The density and volume per atom of crystals that contain lithium

With PBE+D3(BJ) in VASP, the density and volume per atom were calculated for 10 crystals that contain lithium, and the table collects the results. The mean atomic mass comes from the formula, not from the calculations.

```
crystal         structure  mean atomic mass (u)  density (g/cm³)  volume per atom (Å³)
LiY3                Fm-3m                    68              4.0                  28.1
LiPb            CsCl type                   107              8.3                  21.3
Li3HSe              Pm-3m                    20              3.0                  11.2
LiBr             wurtzite                    43              3.0                  23.9
Li3As            P6_3/mmc                    24              2.7                  14.7
LiBr            rock salt                    43              3.7                  19.5
LiSe6              P6/mmm                    69              4.7                  24.4
LiF             rock salt                    13              2.7                   7.9
LiGa                Fd-3m                    38              4.5                  14.2
CaLiF3   cubic perovskite                    21              3.4                  10.3
```

The volume per atom of LiY3, 28.1 Å³, is the largest in the table, and that of LiF, 7.9 Å³, is the smallest. Where the volume per atom is larger, the mean atomic mass is mostly higher too. An exception is LiY3: its volume per atom is larger than that of LiPb (28.1 Å³ against 21.3 Å³), yet its mean atomic mass is lower (68 u against 107 u).